### Data on crystals of two elements: formation energy, minimum direct gap and density

The table below gives the formation energy, minimum direct gap and density of 9 crystals of two elements, calculated with PBEsol in VASP 6.6.1. The mean atomic mass is not a calculated result but follows from the formula.

```
crystal    structure  formation energy (eV/atom)  minimum direct gap (eV)  mean atomic mass (u)  density (g/cm³)
Bi2O3           Pccn                       -1.26                      2.2                  93.2             8.87
Ta2O5             Cm                       -2.87                      3.1                  63.1             8.22
SnO2        P4_2/nmc                       -1.63                      1.0                  50.2             7.31
ZrSe2         Pca2_1                       -1.24                      0.7                  83.1             6.13
Si2Sn             Pm                        0.13                      0.2                  58.3             3.98
CsCl     zinc blende                       -1.91                      4.8                  84.2             2.49
Si3P4           P31c                       -0.02                      0.8                  29.7             2.48
Li2S3         Cmc2_1                       -0.74                      1.8                  22.0             2.02
SiO2           Fd-3m                       -2.87                      5.5                  20.0             1.94
```

- The 4 crystals that contain oxygen have a mean formation energy of -2.16 eV/atom, against -0.76 eV/atom for the rest.
- There is a general tendency for a larger minimum direct gap to be accompanied by a lower formation energy.
- Bi2O3 is an exception: its minimum direct gap is larger than that of SnO2 (2.2 eV against 1.0 eV), yet its formation energy is higher (-1.26 eV/atom against -1.63 eV/atom).